## Minimum direct gaps calculated for crystals of space group R3m

Calculated values of the minimum direct gaps are reported for 10 crystals of space group R3m. VASP was used throughout, with LAK as the method. The structures used here were obtained from a preceding relaxation with PBE. No calculation is involved in the mean atomic mass, which is fixed by the formula of each compound.

| crystal | mean atomic mass (u) | minimum direct gap (eV) |
|---|---|---|
| ZrTiPb2O6 | 65 | 3.37 |
| SrMgSO | 40 | 3.24 |
| Zn4Te2SeS | 78 | 1.05 |
| Ga5As4P | 68 | 1.26 |
| SnPbTeSe | 133 | 0.65 |
| Al5In2As5P2 | 57 | 1.67 |
| Mg4Te2SeS | 58 | 2.36 |
| AlInAs2 | 73 | 1.28 |
| Cd4Te3Se | 114 | 0.90 |
| Al2O3 | 20 | 5.12 |

The smallest minimum direct gap is obtained for SnPbTeSe, with 0.65 eV, and the largest for Al2O3, with 5.12 eV. A larger minimum direct gap is generally accompanied by a lower mean atomic mass, although the trend is not strict. This tendency does not hold for ZrTiPb2O6 and Al5In2As5P2. Although ZrTiPb2O6 has the larger minimum direct gap of the two (3.37 eV against 1.67 eV), its mean atomic mass, 65 u, is higher than that of Al5In2As5P2, 57 u. Averaged over the 3 crystals that contain oxygen, the minimum direct gap is 3.91 eV. For the rest of the table, the average is 1.31 eV.